Listed below are the change in volume per atom and distance to the site's neighbours of 8 point defects in crystals that contain antimony, each computed at the PET-OMat-S level with UPET 0.3.1.

| crystal | crystal structure | defect | change in volume (%) | mean distance to neighbours (Å) |
|---|---|---|---|---|
| LaSb2As3 | Amm2 | 16.7% Sn, +1.5% biaxial strain in the (10-10) plane | 2.24 | 3.0787 |
| GaAlSb2 | R3m | Cd-doped, cell of 28 atoms | 1.12 | 2.8051 |
| GaIn5SbP5 | P3m1 | 20% Se | 4.91 | 2.7731 |
| Al2GaSb3 | P3m1 | 5.56% Zn | -0.17 | 2.6541 |
| FeSb3 | Im-3 | Sn-doped, cell of 32 atoms | 0.33 | 2.5171 |
| Al6Sb4AsP | C222 | Ge-doped, cell of 24 atoms | -1.60 | 2.4714 |
| Ga4SbAs2P | I-4 | Ge-doped, cell of 32 atoms | -1.46 | 2.4508 |
| Ag3SbS3 | R3c | As-doped, cell of 42 atoms | -0.59 | 2.3154 |

Among these crystals, the change in volume per atom reached its maximum of 4.91 % for GaIn5SbP5 with 20% Se and its minimum of -1.60 % for Ge-doped Al6Sb4AsP. Crystals with a larger distance to the site's neighbours generally had a larger change in volume per atom, although the trend was not strict. The trend was broken by Ge-doped Al6Sb4AsP and As-doped Ag3SbS3: although the distance to the site's neighbours was larger for Ge-doped Al6Sb4AsP (2.4714 Å) than for As-doped Ag3SbS3 (2.3154 Å), the change in volume per atom of Ge-doped Al6Sb4AsP was smaller, at -1.60 % against -0.59 %.